For 18 manganese-doped crystals that contain oxygen, the table gives the distance to the site's neighbours and change in volume per atom. The calculations used r2SCAN as implemented in the unnamed code.

```
crystal      crystal structure                      defect  mean distance to neighbours (Å)  change in volume (%)
MgZn4CdO6                   Cm  Mn-doped, cell of 24 atoms                            2.057                  0.95
GaCuSiO4                    Cc  Mn-doped, cell of 42 atoms                            2.041                  1.09
Li2ScInO4                I-4m2  Mn-doped, cell of 32 atoms                            2.164                  2.50
SnO2                  P4_2/mnm  Mn-doped, cell of 24 atoms                            1.939                 −2.92
In2Si2O7                  C2/m  Mn-doped, cell of 33 atoms                            2.057                 −1.75
Ba4LaRu3O12               C2/m  Mn-doped, cell of 40 atoms                            1.930                 −0.41
ThTi2O6                   C2/c  Mn-doped, cell of 36 atoms                            1.899                 −0.63
TiTaO4                  I4_1md  Mn-doped, cell of 36 atoms                            2.126                 −0.03
Ta2O5                     C2/c  Mn-doped, cell of 28 atoms                            1.894                 −2.22
InGaZnO4                   R3m  Mn-doped, cell of 28 atoms                            2.051                  0.84
SrRu2O6                  P-31m  Mn-doped, cell of 27 atoms                            1.885                 −0.45
IrO2                  P4_2/mnm  Mn-doped, cell of 24 atoms                            1.921                 −1.46
ZnSb2O4               P4_2/mbc  Mn-doped, cell of 28 atoms                            2.154                  1.24
WO3                     P6/mmm  Mn-doped, cell of 24 atoms                            1.869                 −1.77
SrTiO3                  I4/mcm  Mn-doped, cell of 40 atoms                            1.911                 −1.07
LaTiO3                    Pnma  Mn-doped, cell of 40 atoms                            2.124                  1.66
ZnO                zinc blende  Mn-doped, cell of 54 atoms                            2.029                  0.42
VCrO3                      R3c  Mn-doped, cell of 40 atoms                            2.077                  0.15
```

The distance to the site's neighbours ranges from 1.869 Å for Mn-doped WO3 to 2.164 Å for Mn-doped Li2ScInO4. The change in volume per atom and the distance to the site's neighbours tend to rise together. The tendency does not hold for Mn-doped SrRu2O6 and Mn-doped SnO2. Although the change in volume per atom of Mn-doped SrRu2O6 is larger (−0.45 % against −2.92 %), its distance to the site's neighbours is smaller (1.885 Å against 1.939 Å). Crystals that contain indium (3 of them) have a mean distance to the site's neighbours of 2.091 Å, compared with 1.990 Å for the others.